## Films with (110) faces that contain oxygen: mean nearest-neighbour distance and surface energy

We calculated the mean nearest-neighbour distance and surface energy of 14 films with (110) faces that contain oxygen with SevenNet-l3i5, using SevenNet 0.13.0, and list them in the table.

```
crystal         crystal structure    film  mean nearest-neighbour distance (Å)  surface energy (J/m²)
YAsO4(110)               I4_1/amd   5.0 Å                                1.816                  0.763
LaSO(110)                    Cmce   8.0 Å                                2.199                  0.796
AgIO4(110)                  I-42m   7.4 Å                                1.889                  0.030
Mg4ZnO5(110)                 I4/m   9.4 Å                                2.035                  1.465
ScPO4(110)               I4_1/amd   9.3 Å                                1.653                  0.774
LaO(110)                rock salt   5.4 Å                                2.468                  0.861
SiO2(110)                  rutile  11.9 Å                                1.741                  1.118
BaSrO2(110)                P4/mmm   8.2 Å                                2.610                  0.351
IrO2(110)                I4_1/amd   5.5 Å                                1.932                  1.119
Ba2YTaO6(110)               Fm-3m   6.0 Å                                2.127                  1.160
Ca3CdO4(110)               P4/mmm   9.5 Å                                2.360                  0.596
MgO(110)                rock salt   8.9 Å                                2.053                  2.060
Ba2CaMoO6(110)              Fm-3m  11.8 Å                                2.148                  0.814
HfO2(110)                  P2_1/c  10.8 Å                                2.039                  1.315
```

For these crystals, there is no evident connection between the mean nearest-neighbour distance and the surface energy.